Calculations with PBEsol in VASP supplied the distance to the site's neighbours, density of states near the Fermi level and change in volume per atom shown for the 6 point defects in crystals that contain carbon in this table.

```
crystal,crystal structure,defect,mean distance to neighbours (Å),DOS within 0.4 eV of the Fermi level (states/eV per atom),change in volume (%)
TaSiSnC,Pmm2,25% Al,2.97,0.411,2.25
Si2GeC,Cm,25% As,2.38,0.149,0.19
Si3C,P-4m2,"16.7% P, +1.2% biaxial strain in the (001) plane",2.26,0.230,-2.47
Nb2CN,Imm2,12.5% B,2.26,0.541,0.68
Ti3CN2,P-3m1,"Sn-doped, cell of 24 atoms",2.19,0.363,2.78
Si2GeSnC2,I-4m2,"P-doped, cell of 30 atoms",1.85,0.137,-3.29
```

On the whole, the change in volume per atom follows the density of states near the Fermi level. Where the density of states near the Fermi level is higher, the change in volume per atom is usually larger too. Among the crystals that break the pattern are Nb2CN with 12.5% B and Sn-doped Ti3CN2, where a higher density of states near the Fermi level for Nb2CN with 12.5% B (0.541 states/eV per atom against 0.363 states/eV per atom) goes with a smaller change in volume per atom (0.68 % against 2.78 %).